### Computed band gaps of selected crystals that contain tellurium

The band gaps in this table were calculated for 7 crystals that contain tellurium with HSE12. The calculations were run in VASP. Before these calculations, the structures were relaxed with PBEsol. The mean atomic mass is taken from the formula of each crystal, not from the calculations.

```
crystal         structure  band gap (eV)  mean atomic mass (u)
Ag2HgSnTe4           Fmm2           0.52                130.68
CuAg3Hg2Sn2Te8         C2           0.52                127.91
CuAgHgSnTe4            C2           0.55                125.14
Cu3AgHg2Sn2Te8         C2           0.61                122.37
Cu2HgSnTe4           Fmm2           0.61                119.60
In2TeS             Pmn2_1           1.40                 97.32
In4TeS3                Pm           1.27                 85.38
```

Averaged over the 4 crystals that contain silver, the band gap is 0.55 eV, compared with 1.09 eV for the rest. Taken as a whole, the table shows a tendency for the band gap to be smaller in crystals whose mean atomic mass is higher. Not every pair follows the pattern. For In2TeS and In4TeS3, the mean atomic masses are 97.32 u and 85.38 u, so In2TeS has the higher mean atomic mass, yet the band gaps are 1.40 eV and 1.27 eV, and the band gap of In2TeS is the larger one. Calculations of this kind do not show whether all of these crystals can be made, and some of them exist only on paper.